# Computed electron affinity, ionisation energy and minimum direct gap in films with (001) faces

Shown below are 8 films with (001) faces with their electron affinity, ionisation energy and minimum direct gap. All values were calculated with LDA using SIESTA 5.4.2. The crystal structures had been relaxed with PBEsol before these calculations.

```
crystal,crystal structure,film,electron affinity (eV),ionisation energy (eV),minimum direct gap (eV)
PbTe(001),rock salt,6.4 Å,3.553,4.703,1.2
HfGeO4(001),I4_1/a,5.2 Å,4.271,7.605,3.6
HfSO(001),P2_13,11.3 Å,3.186,5.156,2.1
Ba2PbO4(001),I4/mmm,6.6 Å,1.849,3.549,1.9
ZrTiO4(001),C2/m,7.2 Å,3.401,6.221,3.0
ZnWO4(001),P2/c,7.4 Å,5.674,7.697,2.0
SiO2(001),P4_12_12,8.8 Å,4.736,8.408,3.7
Al4SiO8(001),C2/m,22.1 Å,4.402,6.938,2.5
```

Among these crystals, the minimum direct gap is largest for SiO2(001) and smallest for PbTe(001), at 3.7 eV and 1.2 eV respectively. Crystals with a higher ionisation energy tend to have a larger minimum direct gap as well. ZnWO4(001) and ZrTiO4(001) go against this tendency. The ionisation energy of ZnWO4(001) is higher (7.697 eV against 6.221 eV), while its minimum direct gap is smaller: 2.0 eV against 3.0 eV. With 7.605 eV and 7.697 eV, HfGeO4(001) and ZnWO4(001) are nearly matched in ionisation energy. In minimum direct gap, however, they differ clearly: 3.6 eV for HfGeO4(001) and 2.0 eV for ZnWO4(001).